**Films that contain indium: band gap, mean nearest-neighbour distance and electron affinity**

All values in the table below are results of calculations with PBEsol in the unnamed plane-wave code. They give the band gap, mean nearest-neighbour distance and electron affinity of 10 films that contain indium.

| crystal | crystal structure | film | band gap (eV) | mean nearest-neighbour distance (Å) | electron affinity (eV) |
|---|---|---|---|---|---|
| GaIn4Sb5(11-20) | R3m | 9.1 Å | 0.67 | 2.762 | 3.917 |
| AlGaIn3Sb5(11-20) | R3m | 9.0 Å | 0.70 | 2.729 | 3.946 |
| Ga2In2Te5S(010) | Cm | 8.3 Å | 1.24 | 2.552 | 4.113 |
| InHgPSe(11-20) | R3m | 10.5 Å | 0.77 | 2.519 | 4.527 |
| In2TlP3(11-20) | P3m1 | 4.2 Å | 1.55 | 2.499 | 3.747 |
| Al2GaInSbAs3(010) | Cm | 8.3 Å | 0.94 | 2.489 | 4.108 |
| Ga2InAs3(100) | Imm2 | 6.1 Å | 0.26 | 2.474 | 4.718 |
| In4Te3O3(010) | Cm | 8.3 Å | 0.80 | 2.309 | 4.690 |
| Al2In2P3N(11-20) | P3m1 | 7.7 Å | 1.18 | 2.251 | 4.280 |
| GaInF6(11-20) | R-3 | 7.8 Å | 3.41 | 1.880 | 6.307 |

The electron affinity ranges from 3.747 eV for In2TlP3(11-20) to 6.307 eV for GaInF6(11-20). Crystals with a larger electron affinity tend to have a smaller mean nearest-neighbour distance. An exception is AlGaIn3Sb5(11-20) compared with In2TlP3(11-20). Although AlGaIn3Sb5(11-20) has the larger electron affinity, 3.946 eV against 3.747 eV, its mean nearest-neighbour distance of 2.729 Å is larger than the 2.499 Å of In2TlP3(11-20). Another case of this kind concerns InHgPSe(11-20) and Al2GaInSbAs3(010). Although the electron affinity of InHgPSe(11-20) (4.527 eV) is larger than that of Al2GaInSbAs3(010) (4.108 eV), the mean nearest-neighbour distance of InHgPSe(11-20), 2.519 Å, is larger than the 2.489 Å found for Al2GaInSbAs3(010). Of the crystals listed, 3 contain antimony. Their mean electron affinity is 3.990 eV, while that of the others is 4.626 eV.